Crystals of space group F-43m, calculated maximum atomic spin moments

The table lists 8 crystals of space group F-43m with their maximum atomic spin moments, calculated with PBEsol in ABINIT. The column of mean atomic mass was obtained from the formula alone.

```
crystal	max. spin moment of an atom (μB)	mean atomic mass (u)
Ti2TaW	0.23	115
RbKVF6	0.93	32
KNaVF6	0.93	25
KLiVF6	0.94	23
KVAgF6	0.94	35
V4GaS8	1.04	41
RbKCrF6	1.84	32
TaFeSnPbO6	3.99	66
```

The mean atomic mass is of no clear help in judging the maximum atomic spin moment for these crystals.